This table holds calculated distance to the site's neighbours and maximum gap near the Fermi level for 18 yttrium-doped crystals. The method is PBEsol, the program VASP 6.6.1.

| crystal | crystal structure | defect | mean distance to neighbours (Å) | max. gap near the Fermi level (eV) |
|---|---|---|---|---|
| HfFe2MoSb2 | R3m | Y-doped, cell of 24 atoms | 2.8800 | 0.303 |
| Zn3CdO4 | Pm | Y-doped, cell of 32 atoms | 2.1305 | 0.410 |
| Sc3Al2N5 | C2/m | Y-doped, cell of 30 atoms | 2.2855 | 0.473 |
| ZrSe2 | Pca2_1 | Y-doped, cell of 24 atoms | 2.8498 | 0.567 |
| ZnO | wurtzite | Y-doped, cell of 36 atoms | 2.1334 | 0.776 |
| MgZn2O3 | I-4m2 | Y-doped, cell of 30 atoms | 2.1340 | 1.336 |
| MgSc2S4 | spinel | Y-doped, cell of 28 atoms | 2.6864 | 1.476 |
| LuScB2S6 | R-3 | Y-doped, cell of 40 atoms | 2.7169 | 1.574 |
| La2AlGaO6 | I4/m | Y-doped, cell of 40 atoms | 2.6692 | 3.472 |
| La2O3 | P-3m1 | Y-doped, cell of 30 atoms | 2.4101 | 3.801 |
| CaHF | half-Heusler | Y-doped, cell of 24 atoms | 2.3021 | 3.939 |
| HfO2 | P2_1/c | Y-doped, cell of 24 atoms | 2.2565 | 4.155 |
| Sc2O3 | R-3c | Y-doped, cell of 40 atoms | 2.2396 | 4.181 |
| LaMg2TaO6 | R-3 | Y-doped, cell of 40 atoms | 2.2879 | 4.190 |
| MgO | rock salt | Y-doped, cell of 54 atoms | 2.2044 | 4.341 |
| ZrHf3O8 | Pmm2 | Y-doped, cell of 24 atoms | 2.2384 | 4.434 |
| BaCl2 | fluorite | Y-doped, cell of 24 atoms | 2.9187 | 4.932 |
| BaF2 | fluorite | Y-doped, cell of 24 atoms | 2.3126 | 5.903 |

The distance to the site's neighbours ranges from 2.1305 Å for Y-doped Zn3CdO4 to 2.9187 Å for Y-doped BaCl2. Here the distance to the site's neighbours says little about the maximum gap near the Fermi level. The distance to the site's neighbours hardly differs between Y-doped Sc3Al2N5 (2.2855 Å) and Y-doped LaMg2TaO6 (2.2879 Å), while the maximum gap near the Fermi level does (0.473 eV against 4.190 eV). The mean distance to the site's neighbours is 2.1326 Å among the 3 crystals that contain zinc and 2.4839 Å among the rest.